The table lists the change in volume per atom and distance to the site's neighbours of 9 point defects in crystals that contain zinc. All values were calculated with PBEsol in VASP.

| crystal | crystal structure | defect | change in volume (%) | mean distance to neighbours (Å) |
|---|---|---|---|---|
| Zn4HgS5 | R3m | 6.67% Cl | 2.1 | 2.593 |
| ZnIn2S4 | I4_1/amd | Ga-doped, cell of 28 atoms | 0.9 | 2.351 |
| TiZnCdSe4 | I-4 | In-doped, −3% biaxial strain in the (001) plane, cell of 35 atoms | -0.1 | 2.604 |
| Cu2ZnSnS4 | I-42m | 25% Mn | 3.1 | 2.336 |
| MgZnTe2 | R3m | Li-doped, cell of 28 atoms | 0.2 | 2.732 |
| ZnSnP2 | I-42d | In-doped, cell of 32 atoms | -0.2 | 2.527 |
| ZnCd4Se2S3 | R3m | 25% Al | -3.1 | 2.401 |
| ZnCd2Hg2Te5 | R3m | Sb-doped, cell of 30 atoms | 1.9 | 2.988 |
| Zn5TeS4 | I-4m2 | 12.5% I | 5.6 | 2.926 |

- Of all crystals listed, Zn5TeS4 with 12.5% I has the largest change in volume per atom (5.6 %). ZnCd4Se2S3 with 25% Al has the smallest change in volume per atom (-3.1 %).
- Within this set, the distance to the site's neighbours does not follow the change in volume per atom in any evident way.
- Of the crystals listed, 3 contain cadmium. These have a mean change in volume per atom of -0.4 %, compared with 1.9 % for the remainder.